## Net spin moment per atom, formation energy, density and volume per atom of crystals that contain ruthenium

For 8 crystals that contain ruthenium, the table gives the net spin moment per atom, formation energy, density and volume per atom as PBE calculations in SIESTA 5.4.2 yield them.

```
crystal        structure  net moment per atom (μB)  formation energy (eV/atom)  density (g/cm³)  volume per atom (Å³)
SrCaTiRuO6          Pmmm                      0.02                       −2.57             5.14                 12.03
Ca2RuO4           I4/mmm                      0.04                       −2.15             4.53                 12.84
Hf2RuSiN4           Pmmm                      0.12                       −0.93            10.39                 10.83
Sr2RuSnO6         P4/mbm                      0.20                       −2.04             6.17                 13.21
Sr2HfRuO6         P4/mbm                      0.20                       −2.76             6.96                 13.15
Sr2RuS2O2         I4/mmm                      0.29                       −1.85             4.93                 17.93
Co2Ru       antifluorite                      0.80                        0.86             8.53                 14.21
Co2NiRu             Cmmm                      1.01                        0.14             9.80                 11.76
```

SrCaTiRuO6 has the smallest net spin moment per atom of the set and Co2NiRu the largest, with 0.02 μB and 1.01 μB. Crystals with a higher formation energy tend to have a larger net spin moment per atom as well. One exception involves Ca2RuO4 and Sr2HfRuO6. Although Ca2RuO4 has the higher formation energy, with −2.15 eV/atom against −2.76 eV/atom, its net spin moment per atom of 0.04 μB is smaller than that of Sr2HfRuO6, 0.20 μB. A mean net spin moment per atom of 0.15 μB characterizes the 5 crystals that contain oxygen, while the remaining crystals average 0.64 μB. Calculations of this kind do not show whether all of these crystals can be made, and some of them exist only on paper.